Results for crystals that contain aluminium: Debye temperature, volume per atom and Poisson's ratio

The table lists the Debye temperature, volume per atom and Poisson's ratio of 17 crystals that contain aluminium, calculated with PET-OMat-S in UPET 0.3.1.

| crystal | structure | elastic Debye temperature (K) | volume per atom (Å³) | Poisson's ratio |
|---|---|---|---|---|
| Zn2AlAuTe4 | I-42m | 193.14 | 30.20 | 0.310 |
| AlInAg2Se4 | P2_1 | 178.29 | 27.52 | 0.355 |
| Al4Ga2Sb3As3 | Pm | 300.44 | 26.83 | 0.252 |
| Al2In2SbP3 | Amm2 | 311.59 | 25.63 | 0.278 |
| TiAl2 | fluorite | 287.88 | 19.90 | 0.405 |
| ZrAl3 | Cu3Au type | 500.79 | 17.34 | 0.249 |
| MgAlMo4 | C2/m | 378.78 | 16.25 | 0.313 |
| NbAl10Mo | R-3 | 587.39 | 15.84 | 0.197 |
| AlNi2Sb | Pmm2 | 276.97 | 14.87 | 0.381 |
| Al3PtRhRu | P4mm | 429.54 | 13.86 | 0.291 |
| Al3CuRu2 | P4/mmm | 502.30 | 13.51 | 0.258 |
| Ti2Al2Ni2CuRu | P4mm | 425.59 | 13.50 | 0.326 |
| YAlGaN3 | Cc | 535.21 | 13.07 | 0.305 |
| TiV3Al2C2 | P3m1 | 712.44 | 12.48 | 0.193 |
| AlGa5N6 | Cm | 665.94 | 11.56 | 0.227 |
| AlNi2Cu3O6 | C2/m | 473.84 | 10.81 | 0.328 |
| ScAl2RuO6 | R3 | 626.96 | 10.04 | 0.317 |

In general, the Debye temperature was lower where the volume per atom was larger. Against this, NbAl10Mo had a larger volume per atom than Ti2Al2Ni2CuRu (15.84 Å³ and 13.50 Å³), while its Debye temperature was higher (587.39 K and 425.59 K). For the 3 entries that contain antimony, the mean volume per atom came to 22.44 Å³. For the others it came to 16.13 Å³. Across the table, the volume per atom ranged from 10.04 Å³ for ScAl2RuO6 to 30.20 Å³ for Zn2AlAuTe4.